Minimum direct gap, electron affinity and ionisation energy for films with (11-20) faces that contain carbon

The table lists the minimum direct gap, electron affinity and ionisation energy of 9 films with (11-20) faces that contain carbon, calculated with r2SCAN in GPAW. The crystal structures were relaxed beforehand with PBEsol.

```
crystal         crystal structure   film  minimum direct gap (eV)  electron affinity (eV)  ionisation energy (eV)
SiC2(11-20)                 P-3m1  4.4 Å                     0.30                    4.58                    4.88
SiGe2C(11-20)                P3m1  7.1 Å                     0.31                    4.28                    4.59
SnGeSiC(11-20)               P3m1  7.4 Å                     0.47                    4.25                    4.73
Al2CO(11-20)                  R3m  9.7 Å                     0.48                    4.52                    5.01
Si2Ge5C(11-20)               P3m1  9.4 Å                     0.55                    4.53                    4.96
Si2GeC(11-20)                P3m1  6.8 Å                     0.68                    4.37                    4.62
Y2H2C(11-20)                P-3m1  3.6 Å                     1.17                    1.50                    2.60
Al2TeC(11-20)                 R3m  7.2 Å                     1.20                    3.70                    4.80
HfSiC2(11-20)                P3m1  8.3 Å                     1.38                    2.83                    4.07
```

The minimum direct gap and the electron affinity tend to move in opposite directions: where the minimum direct gap is larger, the electron affinity is usually smaller. An exception appears with Si2Ge5C(11-20), whose minimum direct gap of 0.55 eV exceeds that of SiGe2C(11-20) (0.31 eV). Its electron affinity, 4.53 eV, is nevertheless larger than that of SiGe2C(11-20), 4.28 eV. Across the table the minimum direct gap ranges from 0.30 eV for SiC2(11-20) to 1.38 eV for HfSiC2(11-20).